## Table of Debye temperature and elastic constant C11 for crystals with the half-Heusler structure

Calculations with PBEsol in VASP 6.6.1 gave Debye temperature and elastic constant C11 for 12 crystals with the half-Heusler structure, as tabulated below.

| crystal | elastic Debye temperature (K) | C11 (GPa) |
|---|---|---|
| KInSn | 184.36 | 52.6 |
| LuHgSn | 51.84 | 68.9 |
| MgCuSn | 316.87 | 122.4 |
| InCuPt | 142.82 | 150.2 |
| InNiSn | 282.00 | 158.6 |
| AlInPt | 217.32 | 162.7 |
| LuPtSb | 250.86 | 181.6 |
| ZrRuSb | 296.24 | 230.5 |
| HfCoSi | 309.38 | 265.4 |
| NbRuAs | 372.08 | 279.6 |
| NbRuSb | 348.05 | 282.4 |
| NbRuP | 409.99 | 290.6 |

Values of Debye temperature range from 51.84 K for LuHgSn to 409.99 K for NbRuP. Debye temperature and elastic constant C11 tend to rise together: where Debye temperature is higher, elastic constant C11 is usually higher. The tendency does not hold for MgCuSn and LuPtSb. With Debye temperature values of 316.87 K and 250.86 K, the elastic constant C11 of MgCuSn is lower: 122.4 GPa against 181.6 GPa. The 3 crystals that contain niobium have a mean Debye temperature of 376.71 K. The others average 227.97 K.